For 17 crystals that contain phosphorus, we compute the Fermi velocities with PBE, using VASP, and collect the results in the table below. Before these calculations, we relax the crystal structures with PBEsol. Unlike the other columns, the mean atomic mass is not a calculated result but follows from the formula.

```
crystal,structure,mean atomic mass (u),mean Fermi velocity (×10⁵ m/s)
VNiP,half-Heusler,46.87,1.8
TaNbP2,P3m1,83.95,2.0
VP,NiAs type,40.96,2.5
Co2PF,R-3m,41.96,2.7
ZrMoP2,P-6m2,62.28,2.7
CrCoAsP,P3m1,54.21,2.8
Nb2AsP,Imm2,72.93,3.2
Ta2AsP,P-6m2,116.95,3.2
CrFeAsP,P3m1,53.43,3.3
GaInSbP,P3m1,84.32,3.6
ZnSiP2,P3m1,38.85,3.7
CdGeAsP,R3m,72.73,3.8
AlInBiP,R3m,95.44,4.2
WP,wurtzite,107.41,4.5
CuPS2,Amm2,39.66,5.2
MoP,WC type,63.46,6.3
In2AsP,R-3m,83.88,6.9
```

The Fermi velocity ranges from 1.8 ×10⁵ m/s for VNiP up to 6.9 ×10⁵ m/s for In2AsP. Sorting the crystals by mean atomic mass does not bring the Fermi velocity into any clear order. With a mean atomic mass of 62.28 u for ZrMoP2 and 63.46 u for MoP, the two crystals are almost equal in this respect, yet the Fermi velocity is 2.7 ×10⁵ m/s for ZrMoP2 and 6.3 ×10⁵ m/s for MoP. The mean Fermi velocity is 4.9 ×10⁵ m/s for the 3 crystals that contain indium, compared with 3.4 ×10⁵ m/s for the rest of the table.

The calculations leave open whether each crystal can be made. Some of them are known only on paper.